Calculated minimum direct gaps for crystals that contain aluminium

The values of minimum direct gaps below were calculated, not measured. They cover 10 crystals that contain aluminium and were obtained with rSCAN in VASP. These calculations start from structures already relaxed with PBE. The mean atomic mass comes directly from the formula, not from the calculations.

| crystal | structure | mean atomic mass (u) | minimum direct gap (eV) |
|---|---|---|---|
| AlGa2InSe6 | Cm | 75.5 | 0.753 |
| GaAlAs2 | P3m1 | 61.6 | 1.078 |
| Al2Ga3As5 | Imm2 | 63.8 | 1.161 |
| AlGa2InS6 | Cm | 47.4 | 1.461 |
| AlGa4P5 | I-4m2 | 46.1 | 1.886 |
| BaZrAl2O6 | P4/mmm | 37.9 | 2.455 |
| ScAlGaN3 | Imm2 | 30.6 | 2.506 |
| AlAgO2 | R-3m | 41.7 | 3.397 |
| GaAl3N4 | P3m1 | 25.8 | 3.718 |
| YAlO3 | R-3c | 32.8 | 5.682 |

The largest minimum direct gap belongs to YAlO3. The smallest belongs to AlGa2InSe6. On the whole, the mean atomic mass drops as the minimum direct gap rises.

One exception involves Al2Ga3As5 and GaAlAs2. Of the two, Al2Ga3As5 has the larger minimum direct gap, 1.161 eV to 1.078 eV. Its mean atomic mass, at 63.8 u, is higher than the 61.6 u of GaAlAs2. The mean minimum direct gap is 3.845 eV among the 3 crystals that contain oxygen. It is 1.795 eV among the others.